### Calculated minimum direct gaps of crystals that contain sulfur

Below are 12 crystals that contain sulfur with their minimum direct gaps. The values come from HSE06 calculations in VASP 6.6.1. Structural relaxation had been carried out beforehand with r2SCAN+rVV10. The mean atomic mass column is obtained from the formula, not from the calculations.

```
crystal	minimum direct gap (eV)	mean atomic mass (u)
Hf2TiSe4S2 (P-3m1)	0.49	87.2
MoS2 (P6_3/mmc)	2.10	53.4
Pb4Sb2Te2S5 (R-3m)	0.64	114.4
CoBiS3 (C2/m)	1.46	72.8
AlS (R-3m)	3.32	29.5
HfSn2Se3S3 (Cm)	1.57	83.2
Mo2Te3S (Imm2)	0.98	101.1
Cd2SeS (P4/nmm)	1.50	84.0
Bi4Sb2Te8S (C2/m)	0.62	142.2
PtS2 (CdI2 type)	1.62	86.4
PbS2 (P6_3mc)	1.00	90.4
ZrSn2Se3S3 (Cm)	1.44	73.5
```

Crystals with a higher mean atomic mass mostly have a smaller minimum direct gap. Compare PtS2 with CoBiS3: the mean atomic mass is 86.4 u and 72.8 u respectively, so PtS2 has the higher mean atomic mass, yet its minimum direct gap is larger (1.62 eV against 1.46 eV). At 3.32 eV, the minimum direct gap of AlS is the largest in the table. That of Hf2TiSe4S2, 0.49 eV, is the smallest. For the 3 crystals that contain tellurium, the mean minimum direct gap is 0.75 eV. The remaining crystals give 1.61 eV.